## Nitrogen interstitials: density of states near the Fermi level, defect formation energy and maximum shift of a host atom

Calculated with r2SCAN in the unnamed code: density of states near the Fermi level, defect formation energy and maximum shift of a host atom for 10 nitrogen interstitials.

```
crystal,crystal structure,defect,DOS within 0.4 eV of the Fermi level (states/eV per atom),defect formation energy (eV),max. shift of a host atom (Å)
Nb4C3,R-3m,"N interstitial, cell of 29 atoms",0.317,-2.579,0.032
ThLuAl6,P-6m2,"N interstitial, cell of 25 atoms",0.365,-0.872,0.155
Y3Au4,R-3,"N interstitial, cell of 29 atoms",0.545,-0.551,0.303
NbSi2,P6_422,"N interstitial, cell of 28 atoms",0.277,1.537,0.321
AlNi,CsCl type,"N interstitial, cell of 33 atoms",0.382,1.739,0.402
HfB2,P6/mmm,"N interstitial, cell of 55 atoms",0.113,3.951,0.455
CuAu5Sn6,R-3,"N interstitial, cell of 25 atoms",0.346,1.721,0.470
In2Co3S2,R-3m,"N interstitial, cell of 29 atoms",0.448,0.591,0.550
PtSb2,Pa-3,"N interstitial, cell of 25 atoms",0.225,3.725,0.599
Ag5Pb2O6,P-31m,"N interstitial, cell of 27 atoms",0.141,3.087,1.253
```

The maximum shift of a host atom of the N interstitial in Ag5Pb2O6, 1.253 Å, is the largest in the table. That of the N interstitial in Nb4C3, 0.032 Å, is the smallest. Maximum shift of a host atom tends to be larger where defect formation energy is higher. The N interstitial in AlNi and the N interstitial in In2Co3S2 go against this: the N interstitial in AlNi has the higher defect formation energy (1.739 eV against 0.591 eV) but the smaller maximum shift of a host atom (0.402 Å against 0.550 Å).

Neutral defects only. Energies assume exchange of atoms with the pure elements.